**A table of point defects in crystals that contain oxygen and their gap between filled and empty levels and outward shift of the neighbours**

For a first look at point defects in crystals that contain oxygen, the table shows the gap between filled and empty levels and outward shift of the neighbours of 21 of them, as calculated with PBE in VASP 6.6.1.

\begin{tabular}{lrrrr}
\hline
crystal & crystal structure & defect & gap between filled and empty levels (eV) & mean outward shift of neighbours (Å) \\
\hline
WO3 & Cmcm & O vacancy (next to 1 W), cell of 31 atoms & 0.00 & 0.264 \\
MnO & R-3m & Mn vacancy, cell of 27 atoms & 0.00 & 0.258 \\
MgZnO2 & P3m1 & Zn vacancy (site 1 of 2), cell of 31 atoms & 0.00 & 0.200 \\
RbKSn2O3 & R-3m & K vacancy, cell of 27 atoms & 0.00 & 0.180 \\
AlInO3 & C2/m & Al vacancy, cell of 29 atoms & 0.04 & 0.165 \\
Li2Al3AgO6 & C2/m & Li-on-Al antisite (site 1 of 2), cell of 36 atoms & 0.00 & 0.157 \\
ZrHfTi2O8 & I-4 & Zr-on-Ti antisite (site 2 of 2), cell of 24 atoms & 3.16 & 0.143 \\
Li2TaNbO6 & R3 & Li vacancy (site 1 of 2), cell of 39 atoms & 0.00 & 0.115 \\
HfO2 & P4\_2/nmc & Hf vacancy, cell of 23 atoms & 0.12 & 0.112 \\
LuBi2ClO4 & P4/mmm & Bi-on-Lu antisite, cell of 32 atoms & 1.33 & 0.108 \\
Si3GeO8 & Immm & Ge-on-Si antisite (site 2 of 2), cell of 36 atoms & 3.44 & 0.070 \\
Mg5ZnO6 & P-6m2 & O vacancy (site 1 of 4), cell of 35 atoms & 0.66 & 0.020 \\
ZrHf3O8 & I-42m & Zr-on-Hf antisite (site 1 of 2), cell of 24 atoms & 4.35 & 0.015 \\
WTeO6 & R-3 & W-on-Te antisite, +1\% biaxial strain in the (0001) plane, cell of 32 atoms & 1.58 & -0.018 \\
SiGeO4 & Cmmm & Si-on-Ge antisite, cell of 24 atoms & 2.77 & -0.069 \\
HfTiO4 & Pmma & Ti-on-Hf antisite, cell of 24 atoms & 3.49 & -0.108 \\
ZrTiPb2O6 & P4mm & Ti-on-Pb antisite, cell of 30 atoms & 0.28 & -0.168 \\
SiGeSn2O8 & Immm & O vacancy (next to 1 Ge, 1 Si and 1 Sn), cell of 23 atoms & 1.56 & -0.182 \\
Ta2O5 & Cmmm & O vacancy (site 3 of 3), cell of 27 atoms & 1.11 & -0.213 \\
BaCuB2O5 & C2 & O vacancy (site 1 of 3), cell of 26 atoms & 0.51 & -0.290 \\
SiO2 & P4\_12\_12 & O vacancy, cell of 23 atoms & 5.55 & -0.304 \\
\hline
\end{tabular}

The largest outward shift of the neighbours belongs to the O vacancy in WO3 (0.264 Å), and the smallest to the O vacancy in SiO2 (-0.304 Å). There is a tendency here: a larger outward shift of the neighbours usually goes along with a smaller gap between filled and empty levels. The trend is not followed by the Zr-on-Ti antisite in ZrHfTi2O8 and the Ti-on-Pb antisite in ZrTiPb2O6. The outward shift of the neighbours of the Zr-on-Ti antisite in ZrHfTi2O8 is larger (0.143 Å, against -0.168 Å for the Ti-on-Pb antisite in ZrTiPb2O6), while the gap between filled and empty levels of the Zr-on-Ti antisite in ZrHfTi2O8, at 3.16 eV, is larger than the 0.28 eV of the Ti-on-Pb antisite in ZrTiPb2O6. The Ge-on-Si antisite in Si3GeO8 and the O vacancy in BaCuB2O5 are another exception: the Ge-on-Si antisite in Si3GeO8 has the larger outward shift of the neighbours (0.070 Å against -0.290 Å), yet its gap between filled and empty levels is larger than that of the O vacancy in BaCuB2O5 (3.44 eV against 0.51 eV). We can split the table into two groups: 4 crystals that contain silicon, with a mean outward shift of the neighbours of -0.121 Å, and the rest, with a mean of 0.055 Å.